**Crystals of space group I4/mmm that contain nitrogen: densities of states near the Fermi level**

The following 7 crystals of space group I4/mmm that contain nitrogen are listed with their densities of states near the Fermi level, as calculated in the unnamed plane-wave code with r2SCAN. Geometry relaxation was done separately, with PBEsol. The column of mean atomic mass follows directly from each formula.

| crystal | DOS within 0.2 eV of the Fermi level (states/eV per atom) | mean atomic mass (u) |
|---|---|---|
| RbN2 | 0.63 | 37.83 |
| Nb4CrN5 | 0.41 | 49.37 |
| Ta2Nb3CN4 | 0.39 | 70.87 |
| ZrTi2N3 | 0.37 | 38.16 |
| Hf4TiN5 | 0.34 | 83.19 |
| Zr3Ta2CN4 | 0.29 | 70.36 |
| Ta2W3CN4 | 0.24 | 98.15 |

The density of states near the Fermi level of RbN2, 0.63 states/eV per atom, is the highest in the table. That of Ta2W3CN4, 0.24 states/eV per atom, is the lowest. In most cases, the higher the mean atomic mass, the lower the density of states near the Fermi level. Compare Nb4CrN5 and ZrTi2N3: mean atomic mass 49.37 u against 38.16 u, density of states near the Fermi level 0.41 states/eV per atom against 0.37 states/eV per atom. Here the higher mean atomic mass comes with a density of states near the Fermi level that is higher. For RbN2 and ZrTi2N3, mean atomic mass is almost the same (37.83 u, 38.16 u), while density of states near the Fermi level is clearly not (0.63 states/eV per atom, 0.37 states/eV per atom). The 3 crystals that contain tantalum have a mean density of states near the Fermi level of 0.31 states/eV per atom, the others one of 0.44 states/eV per atom.